The following 8 crystals of three elements are listed with their band gap and effective hole mass, as calculated with revPBE in the program FLEUR MaX-R8.1. The geometries come from an earlier relaxation with PBE.

```
crystal,structure,band gap (eV),hole mass (mₑ)
Na4Br3Cl,Pm-3m,4.527,1.16
CaCdF4,P4/mmm,4.261,2.08
InB3N4,P-43m,3.432,0.96
AlBiO3,R3c,2.915,2.00
CsPbBr3,cubic perovskite,1.867,0.19
Li8Te3O,Pm-3m,1.610,0.64
HfPtSi,half-Heusler,1.281,0.42
YGaP2,P-4m2,0.352,0.72
```

Among these crystals, the effective hole mass is largest for CaCdF4 and smallest for CsPbBr3, at 2.08 mₑ and 0.19 mₑ respectively. The band gap generally follows the effective hole mass. A larger effective hole mass usually comes with a larger band gap, though not in every case. The trend does not hold everywhere. Compared with CsPbBr3, YGaP2 has a larger effective hole mass (0.72 mₑ against 0.19 mₑ), but its band gap is smaller (0.352 eV against 1.867 eV).

As is usual for revPBE, the calculated band gaps are likely somewhat smaller than measured ones.